Crystals that contain thorium: formation energy and density

Unnamed-code calculations with r2SCAN gave the formation energy and density of the 10 crystals that contain thorium in the table.

| crystal | structure | formation energy (eV/atom) | density (g/cm³) |
|---|---|---|---|
| Th2CeO6 | Immm | -4.032 | 9.07 |
| ThRb2F6 | P-62m | -3.880 | 5.50 |
| Th2AsPTe2 | P-4m2 | -1.351 | 8.41 |
| ThGeTe | I4/mmm | -1.139 | 8.72 |
| ThBi2 | P4/nmm | -0.673 | 11.16 |
| ThWB4 | Cmmm | -0.559 | 11.18 |
| Th2CoAu3 | P-6m2 | -0.506 | 13.90 |
| Th2Sn3Bi3 | R-3m | -0.376 | 10.51 |
| ThBi3 | Cu3Au type | -0.363 | 11.73 |
| Th8Cd3Cu | P422 | -0.070 | 10.89 |

Of all entries, Th2CoAu3 reaches the highest density, 13.90 g/cm³, while ThRb2F6 has the lowest density, 5.50 g/cm³. Crystals with a higher formation energy tend to have a higher density. An exception: Th8Cd3Cu has a higher formation energy than Th2CoAu3 (-0.070 eV/atom against -0.506 eV/atom), yet its density is lower (10.89 g/cm³ against 13.90 g/cm³). Th2AsPTe2 is another exception: its formation energy is higher than that of Th2CeO6 (-1.351 eV/atom against -4.032 eV/atom), yet its density, 8.41 g/cm³, is lower than the 9.07 g/cm³ of Th2CeO6.